**Minimum optical phonon frequency, maximum zone-centre phonon frequency without LO shift and mean nearest-neighbour distance in crystals that contain rhenium, computed values**

For 7 crystals that contain rhenium, minimum optical phonon frequency, maximum zone-centre phonon frequency without LO shift and mean nearest-neighbour distance were computed using MACE-MPA-0 in MACE, and the results are collected below. Mean atomic masses come from the formulas, not from the calculations.

| crystal | structure | min. optical phonon at Γ (cm⁻¹) | max. phonon at Γ, no LO shift (cm⁻¹) | mean atomic mass (u) | mean nearest-neighbour distance (Å) |
|---|---|---|---|---|---|
| Ta3Re7 | P3m1 | -64.77 | 159.4 | 184.6 | 2.75 |
| V3Re7 | P3m1 | -129.42 | 197.6 | 145.6 | 2.70 |
| LiReBiSb | I4/mmm | -101.33 | 283.2 | 131.0 | 2.89 |
| Fe3ReN | Pm-3m | 17.19 | 443.0 | 73.6 | 2.03 |
| ReO3 | P6_322 | 182.62 | 817.2 | 58.6 | 1.91 |
| Sr2MgReS6 | Fm-3m | -99.87 | 417.8 | 57.8 | 2.58 |
| VReB4 | P-6m2 | 150.79 | 652.0 | 46.7 | 1.91 |

Of all entries, ReO3 has the highest minimum optical phonon frequency (182.62 cm⁻¹) and V3Re7 the lowest (-129.42 cm⁻¹). The minimum optical phonon frequency mostly runs against the mean nearest-neighbour distance here, with some exceptions. Not every pair fits. Ta3Re7 has 2.75 Å for the mean nearest-neighbour distance and V3Re7 has 2.70 Å, but the minimum optical phonon frequency of Ta3Re7 (-64.77 cm⁻¹) is higher than that of V3Re7 (-129.42 cm⁻¹).

For the phonon table: imaginary frequencies are given as negative numbers. If one is present, this form of the structure is not stable.